Calculations with PW91 in GPAW supply the band gaps of the 11 crystals that contain scandium gathered in the following table. All structures had first been relaxed with PBE. The mean atomic mass is given by the chemical formula alone and was not calculated.

| crystal | structure | mean atomic mass (u) | band gap (eV) |
|---|---|---|---|
| ScPO4 | I4_1/amd | 23 | 4.50 |
| ScAl2GaO6 | R3 | 26 | 4.46 |
| YScAl2O6 | P-3m1 | 28 | 3.87 |
| ScAlCl6 | R-3 | 36 | 2.88 |
| ScAlBr4Cl2 | P-1 | 58 | 2.03 |
| KScZr2O6 | P4/mmm | 36 | 1.65 |
| Sc2InN3 | P-3m1 | 41 | 1.06 |
| Sc2AlFeO6 | R-3 | 27 | 0.94 |
| Y2ScInN4 | I-4m2 | 49 | 0.87 |
| Sc2GaInSe6 | P-3m1 | 75 | 0.00 |
| ScRu | CsCl type | 73 | 0.00 |

The 5 crystals that contain oxygen have a mean band gap of 3.08 eV, the others one of 1.14 eV. In general, a larger band gap goes with a lower mean atomic mass, though not in every case. Against this tendency, ScAlBr4Cl2 has a larger band gap than Sc2AlFeO6 (2.03 eV against 0.94 eV) but a higher mean atomic mass (58 u against 27 u).